This table lists the volume per atom, band gap on the k-point mesh and formation energy of 15 crystals that contain cadmium, calculated with PBE+U in VASP. Gaps under 0.1 eV are given as zero.

| crystal | volume per atom (Å³) | gap on the k-point mesh (eV) | formation energy (eV/atom) |
|---|---|---|---|
| CsVCdF6 (Imma) | 18.51 | 2.6 | −3.000 |
| NaVCdF6 (P-31c) | 13.99 | 2.6 | −2.951 |
| CrCdF5 (C2/c) | 14.72 | 3.4 | −2.801 |
| Ta2MnCdO7 (Ima2) | 13.03 | 1.9 | −2.770 |
| Ta2CdFeO7 (Ima2) | 13.01 | 2.0 | −2.655 |
| CrCdAgF6 (P-31c) | 14.53 | 1.9 | −2.436 |
| V3CdO7 (R-3) | 13.20 | 1.8 | −2.243 |
| CrCdBO4 (Ccc2) | 13.57 | 1.2 | −2.084 |
| Cr3CdO7 (R-3) | 12.69 | 0.6 | −1.873 |
| VCd2BiO6 (Cmc2_1) | 14.71 | 2.3 | −1.865 |
| Mn2CdO5 (Cmcm) | 12.40 | 0.0 | −1.602 |
| CdCo2O4 (spinel) | 10.74 | 2.0 | −1.348 |
| Cd2FeNiO5 (Ima2) | 12.37 | 0.0 | −1.274 |
| La2GdCd2As6 (C2/m) | 24.49 | 0.0 | −0.863 |
| Gd2Cd6Si3 (P-62m) | 22.24 | 0.0 | −0.159 |

A higher formation energy goes, for most of the crystals, with a smaller band gap on the k-point mesh. One case that departs from this is CdCo2O4, whose formation energy of −1.348 eV/atom exceeds the −2.084 eV/atom of CrCdBO4, while its band gap on the k-point mesh of 2.0 eV is larger than the 1.2 eV of CrCdBO4.